Volume per atom, density and formation energy computed for crystals of space group C2/c

Table 1 gives calculated values of volume per atom, density and formation energy for 13 crystals of space group C2/c. The calculations used MACE-MPA-0 and were run in MACE 0.3.16. The mean atomic mass is not a calculated result. It follows directly from the chemical formula.

| crystal | volume per atom (Å³) | density (g/cm³) | mean atomic mass (u) | formation energy (eV/atom) |
|---|---|---|---|---|
| K2CO3 | 16.7 | 2.288 | 23 | −1.9270 |
| K2SiO3 | 18.9 | 2.254 | 26 | −2.2292 |
| Sc2GeO5 | 13.0 | 3.862 | 30 | −3.0384 |
| K2GeO3 | 20.1 | 2.742 | 33 | −1.7307 |
| Ga2Ge2O7 | 12.5 | 4.778 | 36 | −1.8863 |
| Y2Ge2O7 | 14.5 | 4.533 | 40 | −2.7673 |
| NaSbO2 | 16.1 | 4.564 | 44 | −1.6548 |
| LaNbO4 | 14.4 | 5.678 | 49 | −3.2842 |
| RbFeS2 | 25.0 | 3.415 | 51 | −0.7815 |
| HfTi2N3 | 10.4 | 8.434 | 53 | −1.7769 |
| CoNiRuGe6 | 16.1 | 7.508 | 73 | −0.1539 |
| CsBiO2 | 26.3 | 5.899 | 93 | −1.4816 |
| PtAs2 | 20.6 | 9.287 | 115 | −0.3340 |

Across the table, the formation energy is highest for CoNiRuGe6 and lowest for LaNbO4. The two values are −0.1539 eV/atom and −3.2842 eV/atom. Crystals with a higher formation energy tend to have a higher mean atomic mass. The trend does not hold for K2CO3 relative to LaNbO4. The formation energy is higher for K2CO3 (−1.9270 eV/atom) than for LaNbO4 (−3.2842 eV/atom). The mean atomic mass of K2CO3 (23 u) is nonetheless lower than that of LaNbO4 (49 u). The comparison of K2GeO3 with Y2Ge2O7 gives a further counterexample. Although K2GeO3 has a higher formation energy than Y2Ge2O7 (−1.7307 eV/atom against −2.7673 eV/atom), its mean atomic mass is lower (33 u against 40 u). The 9 crystals that contain oxygen have a mean formation energy of −2.2222 eV/atom. The remaining crystals average −0.7616 eV/atom.